# Computed elastic constant C44 and shear modulus for crystals of three elements

For each of 17 crystals of three elements, the table shows the elastic constant C44 and shear modulus. These are calculated values (MACE-MPA-0+D3(BJ), MACE).

| crystal | structure | C44 (GPa) | shear modulus (GPa) |
|---|---|---|---|
| HfSi5N8 | R-3m | 203.78 | 216.5 |
| LaSc2N3 | P-3m1 | 113.69 | 110.1 |
| ScGa3O6 | R-3 | 58.48 | 79.8 |
| TiNiSi | half-Heusler | 85.72 | 75.5 |
| Ce3ZrO8 | P4/mmm | 44.93 | 70.8 |
| InPO4 | I4_1/amd | 71.84 | 62.2 |
| GaIn5N6 | P3m1 | 49.47 | 54.2 |
| MgH2O2 | P-3m1 | 33.72 | 47.6 |
| Hf2SO | P-6m2 | 6.85 | 39.9 |
| MgZn5O6 | P31m | 35.15 | 39.5 |
| Al4GaAs5 | I-4 | 49.34 | 35.5 |
| Ba3Lu2O6 | I4/mmm | 34.01 | 34.0 |
| KYS2 | R-3m | 31.08 | 30.1 |
| ZrSn3Se8 | P-3m1 | 8.31 | 17.9 |
| TiSn3Se8 | P-3m1 | 7.75 | 16.9 |
| GeBiTe3 | R-3 | 19.36 | 16.9 |
| InGeTe3 | R-3 | 13.28 | 14.2 |

The highest shear modulus belongs to HfSi5N8 (216.5 GPa), the lowest shear modulus to InGeTe3 (14.2 GPa). Ordering the crystals by rising elastic constant C44 puts them roughly in order of rising shear modulus too.

The tendency does not hold for KYS2 and Hf2SO. With 31.08 GPa, KYS2 has a higher elastic constant C44 than Hf2SO (6.85 GPa), while its shear modulus, 30.1 GPa, is lower than that of Hf2SO (39.9 GPa). Al4GaAs5 and MgH2O2 are another exception. Al4GaAs5 has the higher elastic constant C44 (49.34 GPa against 33.72 GPa), yet its shear modulus is lower than that of MgH2O2: 35.5 GPa against 47.6 GPa. In the table, 3 crystals contain nitrogen. Their mean shear modulus is 126.9 GPa, compared with 41.5 GPa for the rest.